For 15 films that contain magnesium, the electron affinity, minimum direct gap and ionisation energy given here come from PBE calculations run in VASP 6.6.1.

| crystal | crystal structure | film | electron affinity (eV) | minimum direct gap (eV) | ionisation energy (eV) |
|---|---|---|---|---|---|
| Mg5ZnO6(100) | C2/m | 19.2 Å | 1.94 | 3.3 | 5.0 |
| MgF2(101) | rutile | 10.3 Å | 2.40 | 5.9 | 8.4 |
| Mg2ZnSnO4(001) | – | 9 Å, Sn at the surface | 2.70 | 2.4 | 4.5 |
| MgZrN2(11-20) | R-3m | 8.0 Å | 2.97 | 0.8 | 3.8 |
| Mg2CdO3(010) | Immm | 6.7 Å | 3.28 | 1.8 | 5.0 |
| MgSiO3(001) | C2/m | 11.1 Å | 3.51 | 2.6 | 6.1 |
| MgZnO2(11-20) | R-3m | 9.1 Å | 3.81 | 1.1 | 4.9 |
| MgPbO2(100) | P4/nmm | 8.0 Å | 4.00 | 0.4 | 4.4 |
| MgZnF4(100) | P-42_1m | 4.7 Å | 4.16 | 4.7 | 8.9 |
| MgSnP2(110) | I-42d | 8.4 Å | 4.31 | 1.3 | 5.4 |
| MgCdS2(11-20) | R-3m | 11.4 Å | 4.33 | 0.9 | 5.2 |
| Mg2As2O7(110) | C2/m | 10.4 Å | 4.36 | 3.3 | 7.6 |
| MgNb2O6(100) | P-42_1m | 9.5 Å | 4.64 | 3.1 | 7.7 |
| MgZn2HgO4(11-20) | P3m1 | 8.4 Å | 4.88 | 0.8 | 5.7 |
| MgSnO3(11-20) | R-3 | 10.7 Å | 5.47 | 1.3 | 6.7 |

As a rule, though not strictly, minimum direct gaps and ionisation energies rise together in this table. The tendency does not hold for Mg2ZnSnO4(001) and MgZn2HgO4(11-20). With a larger minimum direct gap (2.4 eV against 0.8 eV), Mg2ZnSnO4(001) still has a lower ionisation energy (4.5 eV against 5.7 eV). Among these crystals, the largest minimum direct gap belongs to MgF2(101) and the smallest minimum direct gap to MgPbO2(100).